For 15 crystals that contain germanium we calculated the maximum zone-centre phonon frequency without LO shift, elastic constant C13 and elastic constant C33 with PBE in GPAW, and the results are gathered in the table below. It should be kept in mind that some of these crystals exist only on paper, and calculations like these cannot show whether they can be made.

| crystal | structure | max. phonon at Γ, no LO shift (cm⁻¹) | C13 (GPa) | C33 (GPa) |
|---|---|---|---|---|
| GeTe | R3m | 137 | 17.99 | 36.90 |
| Ge2PbTe3 | P-3m1 | 150 | 30.50 | 75.67 |
| GeSnTeSe | R3m | 166 | 20.24 | 35.91 |
| Ge2SeS | R-3m | 192 | 39.57 | 105.15 |
| GeS | R3m | 202 | 23.35 | 35.21 |
| CaGa2GeTe | P6_3mc | 236 | 20.65 | 67.09 |
| Ti3Pt3SiGe2 | I-4m2 | 321 | 129.40 | 209.91 |
| WMoSi2Ge2 | P4mm | 366 | 89.07 | 405.38 |
| Si3Ge2Sn | P3m1 | 433 | 29.92 | 145.32 |
| SiGe | P-3m1 | 467 | 26.05 | 176.03 |
| Si5Ge | P3m1 | 494 | 36.13 | 179.43 |
| Ge3C | P3m1 | 598 | 46.29 | 211.22 |
| MoGePbO6 | P312 | 721 | 51.44 | 99.98 |
| Si5GeSnC5 | R3 | 770 | 40.36 | 384.50 |
| MgGeN2 | P3m1 | 809 | 61.50 | 265.15 |

MgGeN2 shows the highest maximum zone-centre phonon frequency without LO shift in this set, 809 cm⁻¹, and GeTe the lowest, 137 cm⁻¹. There is a general tendency for the maximum zone-centre phonon frequency without LO shift to be higher in crystals whose elastic constant C33 is higher, with some exceptions. Ti3Pt3SiGe2 and MoGePbO6 break the pattern: Ti3Pt3SiGe2 has the higher elastic constant C33 of the two (209.91 GPa versus 99.98 GPa), and still its maximum zone-centre phonon frequency without LO shift (321 cm⁻¹) is lower than that of MoGePbO6 (721 cm⁻¹).